The following table collects calculated mean nearest-neighbour distance, product of resistivity and mean free path, Fermi velocity and Drude plasma energy for 10 crystals that contain molybdenum. We obtain them with r2SCAN in the unnamed plane-wave code.

<table>
<tr><th>crystal</th><th>structure</th><th>mean nearest-neighbour distance (Å)</th><th>resistivity × mean free path (×10⁻¹⁶ Ω m²)</th><th>mean Fermi velocity (×10⁵ m/s)</th><th>Drude plasma energy (eV)</th></tr>
<tr><td>TaMoCN</td><td>R3m</td><td>2.134</td><td>10.07</td><td>5.784</td><td>5.577</td></tr>
<tr><td>Mo2AlC</td><td>P-6m2</td><td>2.318</td><td>11.45</td><td>3.670</td><td>4.379</td></tr>
<tr><td>AlCo2Mo</td><td>P4/mmm</td><td>2.474</td><td>12.46</td><td>4.594</td><td>4.884</td></tr>
<tr><td>CuRuMo2</td><td>Cmmm</td><td>2.671</td><td>8.12</td><td>4.794</td><td>6.123</td></tr>
<tr><td>TiAlWMo</td><td>P4mm</td><td>2.717</td><td>18.71</td><td>3.109</td><td>3.079</td></tr>
<tr><td>AgPtMo2</td><td>Pmm2</td><td>2.722</td><td>11.79</td><td>4.245</td><td>4.730</td></tr>
<tr><td>NbMo</td><td>Cmme</td><td>2.725</td><td>7.05</td><td>6.438</td><td>7.457</td></tr>
<tr><td>TiMo</td><td>CsCl type</td><td>2.731</td><td>3.68</td><td>4.232</td><td>8.529</td></tr>
<tr><td>NbPtMo2</td><td>P4/mmm</td><td>2.751</td><td>5.89</td><td>5.206</td><td>7.132</td></tr>
<tr><td>Nb3Mo</td><td>Fm-3m</td><td>2.820</td><td>4.93</td><td>5.895</td><td>8.623</td></tr>
</table>

The smallest mean nearest-neighbour distance belongs to TaMoCN (2.134 Å), the largest mean nearest-neighbour distance to Nb3Mo (2.820 Å). The mean nearest-neighbour distance and the Drude plasma energy tend to rise together: a larger mean nearest-neighbour distance usually comes with a higher Drude plasma energy. Compare TiAlWMo with TaMoCN: the mean nearest-neighbour distance is 2.717 Å for TiAlWMo and 2.134 Å for TaMoCN, while the Drude plasma energy is 3.079 eV and 5.577 eV. So the crystal with the larger mean nearest-neighbour distance here has the lower Drude plasma energy. Compare TiAlWMo and TiMo: the mean nearest-neighbour distance is 2.717 Å and 2.731 Å, nearly equal, while the Drude plasma energy is 3.079 eV and 8.529 eV.